## Point defects in crystals that contain silicon: defect formation energy, outward shift of the neighbours and maximum shift of a host atom

The table lists defect formation energy, outward shift of the neighbours and maximum shift of a host atom for 9 point defects in crystals that contain silicon. We compute every value with MACE-MPA-0, running MACE.

\begin{tabular}{lrrrrr}
\hline
crystal & crystal structure & defect & defect formation energy (eV) & mean outward shift of neighbours (Å) & max. shift of a host atom (Å) \\
\hline
Cr2WSi6 & C222 & Cr-on-W antisite, cell of 36 atoms & -0.03 & -0.1 & 0.070 \\
W2MoSi6 & C222 & Si vacancy (next to 3 Mo, 5 Si and 2 W), cell of 35 atoms & 1.09 & -0.1 & 0.167 \\
CoIrSi2 & P2\_1 & Si vacancy (next to 3 Co, 4 Ir and 6 Si), cell of 31 atoms & 1.23 & 0.0 & 0.236 \\
Si11Ge & P3m1 & Si-on-Ge antisite, cell of 48 atoms & -0.04 & 0.0 & 0.047 \\
SiGe5 & P6\_3mc & Ge-on-Si antisite, cell of 48 atoms & -0.03 & 0.0 & 0.064 \\
Mg2SiSnN4 & I-4 & Mg vacancy (site 1 of 2), cell of 31 atoms & 5.20 & 0.1 & 0.124 \\
SiC & P6\_3mc & Si vacancy (site 1 of 2), cell of 31 atoms & 5.65 & 0.2 & 0.186 \\
TiSi2C3 & I-4m2 & Ti vacancy, cell of 53 atoms & 4.95 & 0.3 & 0.333 \\
SiPbC2 & P-4m2 & Si vacancy, cell of 31 atoms & 6.41 & 0.4 & 0.373 \\
\hline
\end{tabular}

Defect formation energy and outward shift of the neighbours tend to move together here: a higher defect formation energy usually comes with a larger outward shift of the neighbours. Not every pair follows it. The Si vacancy in W2MoSi6 has a defect formation energy of 1.09 eV and the Si-on-Ge antisite in Si11Ge one of -0.04 eV, but the outward shift of the neighbours of the Si vacancy in W2MoSi6 is -0.1 Å, which is smaller than the 0.0 Å of the Si-on-Ge antisite in Si11Ge. We get a mean outward shift of the neighbours of 0.3 Å for the 3 crystals that contain carbon and 0.0 Å for all the others.

All defects here carry no charge. Their energies refer to atoms exchanged with the pure elements.